Listed below are 7 crystals that contain iron together with their maximum atomic spin moments. The values come from MGGAC calculations performed in VASP. The geometries were taken from an earlier relaxation performed with PBEsol. Unlike the other columns, the mean atomic mass is obtained from the formula rather than from the calculations.

```
crystal     structure  max. spin moment of an atom (μB)  mean atomic mass (u)
Fe6Si2B         P-62m                               2.5                  44.7
Fe6SiGeB          P-6                               2.5                  49.6
Fe6Ge2B         P-62m                               2.5                  54.6
MnFe        CsCl type                               3.1                  55.4
FeNi2       CdI2 type                               2.9                  57.7
FeNi4Pd         P-3m1                               3.0                  66.2
FeAg2GeSe4     Pmn2_1                               3.4                  82.5
```

A higher mean atomic mass usually goes with a larger maximum atomic spin moment in this table. The trend does not hold for FeNi2 and MnFe. Although the mean atomic mass of FeNi2 is higher (57.7 u compared with 55.4 u), its maximum atomic spin moment of 2.9 μB is smaller than the 3.1 μB of MnFe.

Although their mean atomic masses are almost equal, at 54.6 u and 55.4 u, Fe6Ge2B and MnFe differ markedly in maximum atomic spin moment: 2.5 μB against 3.1 μB. Averaged over the 3 crystals that contain boron, the maximum atomic spin moment is 2.5 μB. The remaining crystals average 3.1 μB.